Gap between filled and empty levels and defect formation energy for a set of selenium interstitials

Below are 11 selenium interstitials. Their gap between filled and empty levels and defect formation energy come from PBE+D3(BJ) calculations run in GPAW.

```
crystal	crystal structure	defect	gap between filled and empty levels (eV)	defect formation energy (eV)
Se	P3_121	Se interstitial, cell of 28 atoms	0.356	1.8
BiSeI	Pnma	Se interstitial, cell of 25 atoms	0.881	1.5
WMo3Se6S2	P3m1	Se interstitial, cell of 37 atoms	0.158	2.5
HfSnSe2S2	P2/m	Se interstitial, cell of 25 atoms	0.431	1.1
Sn2SeS3	C2/m	Se interstitial, cell of 25 atoms	0.000	1.8
In2SeS	P-6m2	Se interstitial, +0.8% biaxial strain in the (0001) plane, cell of 33 atoms	0.464	1.6
WMoSe2S2	P3m1	Se interstitial, cell of 25 atoms	0.000	3.0
Ga3InSe4	P3m1	Se interstitial, cell of 33 atoms	0.417	0.5
W3MoSe4S4	Cm	Se interstitial, cell of 25 atoms	0.280	3.2
Mo2SeS3	P3m1	Se interstitial, cell of 25 atoms	0.000	3.4
HfSnSeS3	P3m1	Se interstitial, cell of 25 atoms	0.000	2.0
```

Split by whether they contain sulfur, the crystals give mean gaps between filled and empty levels of 0.167 eV (the 8 that do) and 0.551 eV (the rest). On the whole, the defect formation energy falls as the gap between filled and empty levels rises: where the gap between filled and empty levels is larger, the defect formation energy tends to be lower. This does not hold for the Se interstitial in W3MoSe4S4 against the Se interstitial in Sn2SeS3. With 0.280 eV its gap between filled and empty levels is larger than the 0.000 eV of the Se interstitial in Sn2SeS3, but its defect formation energy is higher: 3.2 eV compared with 1.8 eV. The energies listed are for neutral defects, where atoms are exchanged with the pure elements.